For 7 crystals that contain chromium, we calculated the net spin moments per atom with WC, using SIESTA 5.4.2, and gathered the results in the table. These calculations start from structures that had already been relaxed with another method, r2SCAN. Unlike the other properties, the mean atomic mass needs no calculation beyond simple arithmetic, since it comes straight from the formula.

| crystal | mean atomic mass (u) | net moment per atom (μB) |
|---|---|---|
| Sr2CrO4 (I4/mmm) | 41.6 | 0.00 |
| Cr2O3 (R-3c) | 30.4 | 0.00 |
| CrWO6 (P4/mmm) | 41.5 | 0.02 |
| Ca3HfCrO7 (I4mm) | 38.6 | 0.17 |
| Ti2CrSiC4 (P3m1) | 28.0 | 0.25 |
| ZrCr2CN2 (I4mm) | 39.2 | 0.78 |
| CrTe (NiAs type) | 89.8 | 2.00 |

Split the table in two. The 4 crystals that contain oxygen average 0.05 μB in net spin moment per atom, the others 1.01 μB. There is no clear trend linking mean atomic mass and net spin moment per atom among these crystals.